These are my MACE-MPA-0 results from MACE 0.3.16 for 11 crystals of space group R3m, listing the maximum zone-centre phonon frequency without LO shift and longitudinal speed of sound of each.

| crystal | max. phonon at Γ, no LO shift (cm⁻¹) | longitudinal speed of sound (km/s) |
|---|---|---|
| SiSn2Pb7 | 246.4 | 2.32 |
| Zr3Ta4C7 | 677.2 | 7.52 |
| Al2Ga5As5P2 | 358.4 | 5.37 |
| YNbNi2Sn2 | 249.5 | 5.13 |
| SnSb7 | 156.9 | 2.72 |
| BaZrPI | 263.8 | 3.30 |
| Al4Ga3As3P4 | 413.0 | 6.20 |
| Al2In3P5 | 429.5 | 5.76 |
| TiNb2Co7Mo3 | 276.6 | 5.65 |
| Al8SbP7 | 452.6 | 7.30 |
| ZrVC2 | 635.2 | 7.08 |

I get the highest longitudinal speed of sound for Zr3Ta4C7, 7.52 km/s, and the lowest longitudinal speed of sound for SiSn2Pb7, 2.32 km/s. In general, the longitudinal speed of sound and the maximum zone-centre phonon frequency without LO shift go up together here. Where the longitudinal speed of sound is higher, the maximum zone-centre phonon frequency without LO shift tends to be higher too. One case that doesn't fit is YNbNi2Sn2 compared with BaZrPI. The longitudinal speed of sound of YNbNi2Sn2 is 5.13 km/s and that of BaZrPI is 3.30 km/s, but the maximum zone-centre phonon frequency without LO shift of YNbNi2Sn2 (249.5 cm⁻¹) is lower than the 263.8 cm⁻¹ of BaZrPI. Averaged over the 3 crystals that contain tin, the longitudinal speed of sound is 3.39 km/s. For the rest it is 6.02 km/s.